### Table of calculated maximum shift of a host atom and outward shift of the neighbours: point defects in crystals that contain molybdenum

Below are 10 point defects in crystals that contain molybdenum, each with its maximum shift of a host atom and outward shift of the neighbours as calculated with SevenNet-0 in SevenNet.

```
crystal,crystal structure,defect,max. shift of a host atom (Å),mean outward shift of neighbours (Å)
KAgMo2C2,P-6m2,"Mo vacancy, cell of 23 atoms",0.20,0.20
Sr2MgMoO6,I4/m,"Sr-on-Mg antisite, cell of 40 atoms",0.31,0.17
TiNb2MoN4,P-6m2,"Nb vacancy, cell of 31 atoms",0.19,0.04
NiPtMo,Imm2,"Mo-on-Ni antisite, cell of 27 atoms",0.07,0.02
WMoS4,–,"W vacancy, sheet, cell of 35 atoms",0.08,0.02
W2MoSi6,C222,"Si-on-Mo antisite, cell of 36 atoms",0.05,-0.01
MoSiGe,I4mm,"Mo vacancy, cell of 26 atoms",0.11,-0.02
TiCo6Mo,P-6m2,"Co vacancy (site 1 of 2), cell of 23 atoms",0.11,-0.02
WMoB4,R3m,"Mo vacancy, cell of 23 atoms",0.17,-0.05
ZrHf2MoO8,Amm2,"O vacancy (site 2 of 6), cell of 23 atoms",0.77,-0.08
```

The O vacancy in ZrHf2MoO8 marks the lower end of the outward shift of the neighbours values with −0.08 Å, and the Mo vacancy in KAgMo2C2 the upper end with 0.20 Å. Sorting by maximum shift of a host atom leaves the outward shift of the neighbours without a recognizable pattern.